The following band gaps of 12 crystals that contain fluorine were calculated with VASP 6.6.1 at the r2SCAN level. Before these calculations, all structures had been relaxed with PBEsol. The mean atomic mass needs no calculation of the crystal and is derived from the formula alone.

```
crystal,band gap (eV),mean atomic mass (u)
MgF2 (rutile),7.994,21
Na2LiScF6 (Fm-3m),7.133,21
Na4ClF3 (Pm-3m),6.423,23
Ca4Cl5F3 (P-43m),5.772,33
Ca2Mg2OF6 (Pmmn),5.322,24
RbCdF3 (cubic perovskite),3.908,51
KBiF6 (P4_2/mcm),3.623,45
Cs2MnF6 (Fm-3m),3.530,48
CsKMnF4 (I4mm),2.659,43
KNaMnF4 (I4mm),1.813,28
InRuF4 (P-43m),0.000,49
Ni2NF (R3m),0.000,38
```

Where the band gap is larger, the mean atomic mass is mostly lower. Compare RbCdF3 with Ni2NF: the band gap is 3.908 eV against 0.000 eV, while the mean atomic mass is 51 u against 38 u, so the mean atomic mass of RbCdF3 is higher despite its larger band gap. Another counterexample comes from KBiF6, whose band gap (3.623 eV) is larger than that of KNaMnF4 (1.813 eV). Its mean atomic mass, however, is higher, at 45 u versus 28 u for KNaMnF4.